# Young's modulus and longitudinal speed of sound for crystals of space group Cm, as calculated

Calculations with PET-MAD-S 1.6+D3(BJ) in UPET give the Young's modulus and longitudinal speed of sound for the 14 crystals of space group Cm in the table below.

| crystal | Young's modulus (GPa) | longitudinal speed of sound (km/s) |
|---|---|---|
| Cd2Hg2Te3Se | 29.1 | 2.87 |
| Sb2Te2Se | 43.9 | 2.92 |
| Zn2BeHg3Se6 | 54.5 | 3.48 |
| AlGaIn2Sb4 | 60.9 | 3.83 |
| Al2Ga2InSb5 | 66.0 | 4.06 |
| Ga3In3Sb2As4 | 75.5 | 4.13 |
| Mg5PbSe3S3 | 31.4 | 4.20 |
| AlGaSe3 | 70.2 | 4.36 |
| In3AsP2 | 74.8 | 4.48 |
| AlGa4Sb3AsP | 89.6 | 4.60 |
| ZnCu2SiSeS3 | 85.1 | 5.27 |
| YGaIn2N4 | 128.6 | 5.72 |
| Al2Ga2InN5 | 266.8 | 7.81 |
| Sc3Al2InN6 | 304.7 | 8.32 |

Of all the crystals in the table, Sc3Al2InN6 has the highest longitudinal speed of sound, 8.32 km/s, and Cd2Hg2Te3Se the lowest, 2.87 km/s. There is a tendency for the Young's modulus and the longitudinal speed of sound to rise together: crystals with a higher Young's modulus usually have a higher longitudinal speed of sound. One exception: AlGaIn2Sb4 has a higher Young's modulus than Mg5PbSe3S3 (60.9 GPa against 31.4 GPa), while its longitudinal speed of sound is lower (3.83 km/s against 4.20 km/s). The same kind of exception appears with Ga3In3Sb2As4 and AlGaSe3. Here Ga3In3Sb2As4 is the one with the higher Young's modulus, 75.5 GPa as opposed to 70.2 GPa, yet the longitudinal speed of sound of Ga3In3Sb2As4, 4.13 km/s, is lower than the 4.36 km/s found for AlGaSe3. Of the crystals in the table, 3 contain nitrogen. Their mean longitudinal speed of sound is 7.28 km/s, while that of the others is 4.02 km/s.